Results for point defects in crystals that contain tantalum: outward shift of the neighbours and maximum gap near the Fermi level

This table holds calculated values of the outward shift of the neighbours and maximum gap near the Fermi level for 11 point defects in crystals that contain tantalum, obtained with r2SCAN in VASP.

\begin{tabular}{lrrrr}
\hline
crystal & crystal structure & defect & mean outward shift of neighbours (Å) & max. gap near the Fermi level (eV) \\
\hline
YScTa2O8 & P2 & Ta vacancy (site 2 of 2), cell of 23 atoms & 0.276 & 2.55 \\
Sr2TaInO6 & C2/m & Sr vacancy, cell of 29 atoms & 0.263 & 4.66 \\
LuTaO4 & P2/c & Ta vacancy, cell of 23 atoms & 0.157 & 2.54 \\
TaRuSb & half-Heusler & Sb-on-Ru antisite, cell of 24 atoms & 0.155 & 0.37 \\
YTaSi2O8 & I-4m2 & Si vacancy (site 1 of 2), cell of 35 atoms & 0.097 & 2.21 \\
LaTaO4 & P2\_1/c & O vacancy (site 1 of 4), cell of 23 atoms & 0.060 & 3.17 \\
K2TaNbO6 & Fm-3m & Ta-on-Nb antisite, cell of 40 atoms & 0.000 & 2.26 \\
Ta2O5 & Cmmm & O vacancy (site 2 of 3), cell of 27 atoms & -0.024 & 1.71 \\
LuYTa2O8 & C2 & O vacancy (site 4 of 4), cell of 23 atoms & -0.138 & 2.85 \\
Ta8Ag2O21 & C2/m & O vacancy (site 1 of 8), cell of 30 atoms & -0.263 & 1.28 \\
K3TaO8 & I-42m & O vacancy (5-fold site), cell of 23 atoms & -0.615 & 3.77 \\
\hline
\end{tabular}

The Ta vacancy in YScTa2O8 has the largest outward shift of the neighbours in the table, 0.276 Å, and the O vacancy in K3TaO8 has the smallest, -0.615 Å. In this table, the outward shift of the neighbours does not follow the maximum gap near the Fermi level in any clear way.